Calculated minimum direct gaps of crystals that contain oxygen

Table contents: minimum direct gaps of 17 crystals that contain oxygen, from revTPSS calculations performed with VASP. Input structures were relaxed with PBEsol in a separate step. The mean atomic mass is not a calculated quantity. It follows directly from the chemical formula.

| crystal | structure | mean atomic mass (u) | minimum direct gap (eV) |
|---|---|---|---|
| HfO2 | Pca2_1 | 70.2 | 4.7 |
| Sr2ZrSnO6 | Fm-3m | 48.1 | 4.3 |
| SrCaHf2O6 | Pmm2 | 58.1 | 4.0 |
| NaLuHf2O6 | Pmm2 | 65.1 | 3.7 |
| TiO2 | Pnma | 26.6 | 3.4 |
| Ca2ZrTiO6 | P4mm | 31.5 | 3.2 |
| Mg2SnO4 | Pbam | 33.0 | 3.1 |
| KLiTaNbO6 | R3 | 41.6 | 2.8 |
| Sr2CuBrO2 | R-3m | 58.4 | 2.6 |
| Mg2ZrSnO6 | I4/m | 35.5 | 2.2 |
| TiSi2SnO8 | Immm | 29.2 | 2.1 |
| TiO2 | rutile | 26.6 | 2.0 |
| Sb2O3 | Pccn | 58.3 | 1.9 |
| NaNb2CuO6 | R3 | 36.8 | 0.9 |
| HfMoO5 | Pmn2_1 | 50.6 | 0.9 |
| BaSrCdO3 | Imm2 | 64.2 | 0.8 |
| SnSO | P2_13 | 55.6 | 0.5 |

The data give no consistent trend linking minimum direct gap to mean atomic mass. HfO2 has the largest minimum direct gap in the table (4.7 eV), and SnSO has the smallest minimum direct gap (0.5 eV).